Calculations with MACE-MPA-0, run in MACE, provide the elastic constant C33 and mean nearest-neighbour distance of the 10 crystals of space group P-6m2 that contain nitrogen in the table below.

```
crystal    C33 (GPa)  mean nearest-neighbour distance (Å)
ZrCrN2           617                                 2.14
WMo7N8           865                                 2.16
TiMo2N3          717                                 2.16
ScTaNO           519                                 2.19
HfMo2N3          649                                 2.21
Nb4MoC2N3        691                                 2.22
La2HfN2O2        277                                 2.29
Ti4AlInN2        319                                 2.29
ZrHfCN           475                                 2.30
Ti2BrN           294                                 2.34
```

The smallest mean nearest-neighbour distance belongs to ZrCrN2 (2.14 Å), the largest mean nearest-neighbour distance to Ti2BrN (2.34 Å). As a rule, the elastic constant C33 is lower where the mean nearest-neighbour distance is larger. Compare Nb4MoC2N3 with ZrCrN2: the mean nearest-neighbour distance is 2.22 Å for Nb4MoC2N3 and 2.14 Å for ZrCrN2, while the elastic constant C33 is 691 GPa and 617 GPa. So the crystal with the larger mean nearest-neighbour distance here has the higher elastic constant C33.